### Computed distance to the site's neighbours, change in volume per atom and substitution energy across zinc-doped crystals

Calculations with SevenNet-l3i5 in SevenNet 0.13.0 give the distance to the site's neighbours, change in volume per atom and substitution energy shown here. The set holds 13 zinc-doped crystals.

| crystal | crystal structure | defect | mean distance to neighbours (Å) | change in volume (%) | substitution energy (eV) |
|---|---|---|---|---|---|
| GaTe | NiAs type | Zn-doped, cell of 36 atoms | 2.9326 | −0.5 | 0.014 |
| Li | hcp | Zn-doped, cell of 36 atoms | 2.9164 | −2.5 | −0.459 |
| Au | fcc | Zn-doped, cell of 27 atoms | 2.8935 | −0.9 | −0.652 |
| W | bcc | Zn-doped, cell of 32 atoms | 2.7580 | −0.2 | 1.113 |
| Ag4Br3Cl | Pm-3m | Zn-doped, cell of 32 atoms | 2.6259 | 1.5 | −0.653 |
| Ga3Sb2As | Imm2 | Zn-doped, cell of 30 atoms | 2.5882 | −0.2 | −0.070 |
| InTlSe2 | I4/mcm | Zn-doped, cell of 32 atoms | 2.5517 | −1.0 | 0.406 |
| AlIn5As6 | Cm | Zn-doped, cell of 24 atoms | 2.5036 | −2.2 | −0.127 |
| Li3PSe4 | I-42m | Zn-doped, cell of 32 atoms | 2.4996 | −0.7 | 0.946 |
| AlGaAsP | Pmm2 | Zn-doped, cell of 32 atoms | 2.4267 | −0.2 | 0.698 |
| MnB2 | P6/mmm | Zn-doped, cell of 24 atoms | 2.3577 | 3.2 | 2.088 |
| InAlN2 | P3m1 | Zn-doped, cell of 32 atoms | 2.1117 | 0.8 | 3.185 |
| Al4Bi2O9 | Pbam | Zn-doped, cell of 30 atoms | 2.1020 | 3.5 | 5.641 |

At the top of the range is Zn-doped GaTe, with the largest distance to the site's neighbours: 2.9326 Å. At the bottom is Zn-doped Al4Bi2O9, with 2.1020 Å. Crystals with a larger distance to the site's neighbours mostly have a lower substitution energy. The trend is not strict. Take Zn-doped GaTe and Zn-doped Ag4Br3Cl. Zn-doped GaTe has the larger distance to the site's neighbours, 2.9326 Å against 2.6259 Å. But its substitution energy is higher, 0.014 eV against −0.653 eV. Each defect is neutral. The energies count atoms as exchanged with the pure elements.